Computed ionisation energy, band gap and electron affinity of selected films that contain selenium

Listed here are the ionisation energy, band gap and electron affinity of 7 films that contain selenium, as obtained from LDA calculations run in VASP 6.6.1. All structures come from a preceding relaxation carried out with HSE06.

```
crystal           crystal structure    film  ionisation energy (eV)  band gap (eV)  electron affinity (eV)
Ag2SnTe2Se(010)              Cmc2_1  13.4 Å                   5.130            0.3                   4.845
Pb2TeSe(010)                   C2/m  17.8 Å                   4.973            0.7                   4.271
Zn3Hg2Se5(100)                 Imm2   4.1 Å                   5.840            1.7                   4.152
CuBSe2(110)                   I-42d   3.7 Å                   5.856            1.8                   4.019
Zn4BeTe2Se3(100)               Imm2   4.0 Å                   5.588            1.9                   3.644
Sr5TeSe4(001)                  I4/m  12.6 Å                   4.769            2.0                   2.763
Mg2CdSeS2(010)               Cmc2_1   7.1 Å                   6.411            2.4                   4.035
```

There is a tendency for the electron affinity to be smaller when the band gap is larger. The tendency does not hold for Mg2CdSeS2(010) and Zn4BeTe2Se3(100). With 2.4 eV against 1.9 eV, Mg2CdSeS2(010) has the larger band gap, but with 4.035 eV against 3.644 eV, its electron affinity is larger. Of the crystals in the table, Ag2SnTe2Se(010) has the largest electron affinity (4.845 eV) and Sr5TeSe4(001) the smallest (2.763 eV).